### Results for crystals of space group P-62m, mean nearest-neighbour distance, density of states near the Fermi level and formation energy

Calculated here with PBEsol in VASP: mean nearest-neighbour distance, density of states near the Fermi level and formation energy of 14 crystals of space group P-62m, one row per crystal. The column for mean atomic mass is fixed by each formula and was not calculated.

```
crystal      mean atomic mass (u)  mean nearest-neighbour distance (Å)  DOS within 0.2 eV of the Fermi level (states/eV per atom)  formation energy (eV/atom)
Zr6In2Ni                    92.85                                 2.82                                                       1.28                     -0.2988
AlRu5                       88.72                                 2.65                                                       1.24                     -0.0369
CoRu2                       87.02                                 2.55                                                       1.19                      0.0901
Zr6NiSn2                    93.72                                 2.81                                                       1.04                     -0.4924
Hf5Cd                      167.48                                 3.08                                                       0.78                      0.0238
MgFeGe                      50.93                                 2.54                                                       0.77                     -0.1100
Fe6Ge2C                     54.70                                 2.23                                                       0.76                     -0.0879
Zr3Co3SiGe2                 69.31                                 2.51                                                       0.76                     -0.7885
PdPtP                      110.82                                 2.37                                                       0.57                     -0.3956
Y3MnO6                      41.77                                 2.04                                                       0.47                     -2.9345
Ni2Ge                       63.34                                 2.37                                                       0.39                     -0.3634
Pt6Si2Sn                   149.48                                 2.47                                                       0.21                     -0.4950
Pt6Si2Ge                   144.36                                 2.43                                                       0.20                     -0.5551
TiO                         31.93                                 2.00                                                       0.16                     -2.7393
```

Crystals with a higher formation energy tend to have a higher density of states near the Fermi level as well, though not in every case. Compared with Zr6In2Ni, Hf5Cd has a higher formation energy, 0.0238 eV/atom against -0.2988 eV/atom, and nevertheless a lower density of states near the Fermi level, 0.78 states/eV per atom against 1.28 states/eV per atom. The formation energy of Zr6NiSn2 is -0.4924 eV/atom, close to the -0.4950 eV/atom of Pt6Si2Sn, yet the density of states near the Fermi level is 1.04 states/eV per atom for one and 0.21 states/eV per atom for the other. Looking down the formation energy column, the values run from -2.9345 eV/atom for Y3MnO6 to 0.0901 eV/atom for CoRu2.